PBEsol calculations in GPAW give the electron affinity, ionisation energy and band gap shown below for 10 films with (11-20) faces. Prior to these runs, each structure was relaxed with PBE.

\begin{tabular}{lrrrrr}
\hline
crystal & crystal structure & film & electron affinity (eV) & ionisation energy (eV) & band gap (eV) \\
\hline
MnCdSe2(11-20) & R3m & 6.4 Å & 4.431 & 4.8 & 0.3 \\
GaInSb2(11-20) & P3m1 & 6.8 Å & 4.404 & 5.0 & 0.6 \\
MnCdS2(11-20) & R3m & 4.1 Å & 4.240 & 4.8 & 0.6 \\
ZnCdSeS(11-20) & P3m1 & 8.2 Å & 4.182 & 5.9 & 1.7 \\
GeSn2C(11-20) & R3m & 6.0 Å & 4.167 & 4.3 & 0.2 \\
Hg(11-20) & P6/mmm & 5.6 Å & 3.760 & 4.3 & 0.6 \\
ZnS(11-20) & wurtzite & 7.7 Å & 3.693 & 6.3 & 2.6 \\
Ga2AsP(11-20) & P3m1 & 4.0 Å & 3.679 & 5.6 & 1.9 \\
TlBiSe2(11-20) & R-3m & 8.6 Å & 3.655 & 4.8 & 1.1 \\
GaAlN2(11-20) & P3m1 & 9.5 Å & 3.632 & 5.9 & 2.3 \\
\hline
\end{tabular}

Values of electron affinity run from 3.632 eV (GaAlN2(11-20)) up to 4.431 eV (MnCdSe2(11-20)). Broadly, a crystal with a larger band gap has a smaller electron affinity.

One case against the tendency is GaInSb2(11-20) versus GeSn2C(11-20): band gap 0.6 eV against 0.2 eV, but electron affinity 4.404 eV against 4.167 eV, so the electron affinity of GaInSb2(11-20) is larger. Likewise, ZnCdSeS(11-20) has a larger band gap than Hg(11-20) (1.7 eV versus 0.6 eV) but a larger electron affinity (4.182 eV versus 3.760 eV). Averaged over the 3 crystals that contain cadmium, the electron affinity is 4.284 eV. For the rest it is 3.856 eV.